Calculated band gap and mean nearest-neighbour distance for crystals of space group R-3

Listed below are 8 crystals of space group R-3 with their band gap and mean nearest-neighbour distance, as calculated with PBEsol in SIESTA.

| crystal | band gap (eV) | mean nearest-neighbour distance (Å) |
|---|---|---|
| TiZnF6 | 4.46 | 1.90 |
| ScAlGa2O6 | 3.59 | 1.93 |
| NaNbO3 | 4.00 | 1.99 |
| NaTaO3 | 4.68 | 2.00 |
| TiZnCl6 | 1.64 | 2.36 |
| TiZnBr6 | 0.98 | 2.52 |
| NiCu5Sn6 | 0.00 | 2.55 |
| TiTaAl10 | 0.00 | 2.74 |

Down the group, the band gap fell at every step: TiZnF6 4.46 eV, TiZnCl6 1.64 eV, TiZnBr6 0.98 eV. A larger mean nearest-neighbour distance mostly went together with a smaller band gap. The tendency did not hold for NaTaO3 and ScAlGa2O6. With a larger mean nearest-neighbour distance (2.00 Å against 1.93 Å), NaTaO3 nevertheless had the larger band gap of the two (4.68 eV against 3.59 eV).